Calculated values of defect formation energy, gap between filled and empty levels and maximum shift of a host atom for oxygen interstitials

Listed below are the defect formation energy, gap between filled and empty levels and maximum shift of a host atom of 11 oxygen interstitials, as calculated with PBE in VASP.

| crystal | crystal structure | defect | defect formation energy (eV) | gap between filled and empty levels (eV) | max. shift of a host atom (Å) |
|---|---|---|---|---|---|
| Si3GeO8 | C2 | O interstitial, cell of 25 atoms | 1.86 | 3.85 | 0.8 |
| Al4SiO8 | C2/m | O interstitial, cell of 27 atoms | 2.25 | 3.94 | 0.8 |
| Hg2SeS | P3m1 | O interstitial, −0.75% biaxial strain in the (0001) plane, cell of 37 atoms | −0.17 | 0.00 | 0.7 |
| Al2GaIn3N6 | Cm | O interstitial, cell of 37 atoms | 0.14 | 0.81 | 0.7 |
| MgCd5Se3S3 | P3m1 | O interstitial, cell of 37 atoms | −0.03 | 0.81 | 0.6 |
| ZnCdTe2 | P3m1 | O interstitial, cell of 37 atoms | −0.54 | 0.68 | 0.5 |
| TiGeO4 | P-42_1m | O interstitial, cell of 25 atoms | 1.98 | 1.96 | 0.5 |
| B2SbAs | P-4m2 | O interstitial, cell of 33 atoms | −0.96 | 0.71 | 0.5 |
| SiGe5N8 | F-43m | O interstitial, cell of 29 atoms | 1.34 | 1.00 | 0.5 |
| ScNbO4 | Cmc2_1 | O interstitial, cell of 25 atoms | 0.41 | 2.66 | 0.4 |
| ScInCu2O4 | P2/m | O interstitial, cell of 33 atoms | −0.25 | 0.51 | 0.4 |

Crystals with a higher defect formation energy tend to have a larger gap between filled and empty levels as well. One deviation is seen for the O interstitial in Hg2SeS compared with the O interstitial in B2SbAs: the defect formation energy is higher for the O interstitial in Hg2SeS (−0.17 eV) than for the O interstitial in B2SbAs (−0.96 eV), whereas the gap between filled and empty levels of the O interstitial in Hg2SeS (0.00 eV) is smaller than that of the O interstitial in B2SbAs (0.71 eV). The 3 crystals that contain silicon have a mean defect formation energy of 1.82 eV, compared with 0.07 eV for the remaining crystals.

All defects considered are neutral. Their energies are given for atoms exchanged with the pure elements.